Computed volume per atom, minimum direct gap and effective electron mass of crystals of three elements

The volume per atom, minimum direct gap and effective electron mass shown here for 11 crystals of three elements come from PBEsol calculations run in VASP.

| crystal | volume per atom (Å³) | minimum direct gap (eV) | electron mass (mₑ) |
|---|---|---|---|
| LuYO3 (cubic perovskite) | 14.4 | 0.824 | 0.55 |
| InNO4 (P3_121) | 9.9 | 2.092 | 0.32 |
| MgZn5S6 (Pmm2) | 19.8 | 2.214 | 0.18 |
| LuTaO4 (Pmn2_1) | 20.8 | 4.511 | 1.00 |
| CsSrCl3 (Cm) | 35.6 | 5.151 | 0.41 |
| Cu2HgI4 (I-42m) | 31.8 | 0.596 | 0.16 |
| NbFeP (half-Heusler) | 13.9 | 1.281 | 0.27 |
| K4SnO4 (P-43m) | 19.0 | 2.572 | 0.45 |
| AgAuO (Cmme) | 17.1 | 0.540 | 0.43 |
| YAlO3 (Cm) | 12.4 | 3.648 | 0.40 |
| Mg3Zn5O8 (Cm) | 11.9 | 1.445 | 0.22 |

- The largest volume per atom in the table belongs to CsSrCl3 (35.6 Å³), the smallest to InNO4 (9.9 Å³).
- For this set of crystals, minimum direct gap and volume per atom vary without any clear connection.
- Averaged over the 7 crystals that contain oxygen, the volume per atom is 15.1 Å³. For the rest it is 25.3 Å³.